Crystals of space group P-6m2: formation energy and mean nearest-neighbour distance

The table below covers 10 crystals of space group P-6m2 and gives the formation energy and mean nearest-neighbour distance of each. LDA calculations in VASP supply every value.

| crystal | formation energy (eV/atom) | mean nearest-neighbour distance (Å) |
|---|---|---|
| Hf2Be2AlSb | -0.23 | 2.455 |
| BaPbH4 | -0.12 | 2.447 |
| GaInPd4 | -0.53 | 2.575 |
| Pd3Ir | 0.08 | 2.701 |
| W4MoN5 | -0.58 | 2.162 |
| Ga2TeSe | -0.39 | 2.475 |
| PtMoTe2S2 | -0.12 | 2.558 |
| Al4B4AsP3N4 | -0.50 | 1.821 |
| ScAlN2 | -1.75 | 2.018 |
| Rh3Ru7 | 0.00 | 2.611 |

Crystals with a larger mean nearest-neighbour distance mostly have a higher formation energy as well. Compare GaInPd4 with BaPbH4: GaInPd4 has a larger mean nearest-neighbour distance (2.575 Å against 2.447 Å), and still its formation energy is lower (-0.53 eV/atom against -0.12 eV/atom).